## Data for crystals of two elements: bulk modulus and elastic constant C13

The table below lists the bulk modulus and elastic constant C13 of 9 crystals of two elements, as I calculated them with r2SCAN+D3(BJ) in GPAW.

| crystal | bulk modulus (GPa) | C13 (GPa) |
|---|---|---|
| PI3 (P6_3) | 8 | 4.54 |
| AuBr (P4_2/ncm) | 20 | 14.62 |
| ZrSe2 (CdI2 type) | 35 | 9.15 |
| SiS2 (P4_2/nmc) | 38 | 11.01 |
| PtS2 (CdI2 type) | 51 | 27.26 |
| CdSe (P6_3/mmc) | 58 | 36.43 |
| CdSe (NiAs type) | 74 | 53.28 |
| AlP (wurtzite) | 93 | 45.87 |
| BP (wurtzite) | 173 | 21.01 |

I find that a higher bulk modulus usually goes with a higher elastic constant C13 here. The tendency does not hold for BP and CdSe (P6_3/mmc). The bulk modulus of BP is higher (173 GPa against 58 GPa), but its elastic constant C13 (21.01 GPa) is lower than that of CdSe (P6_3/mmc) (36.43 GPa). The bulk modulus ranges from 8 GPa for PI3 to 173 GPa for BP.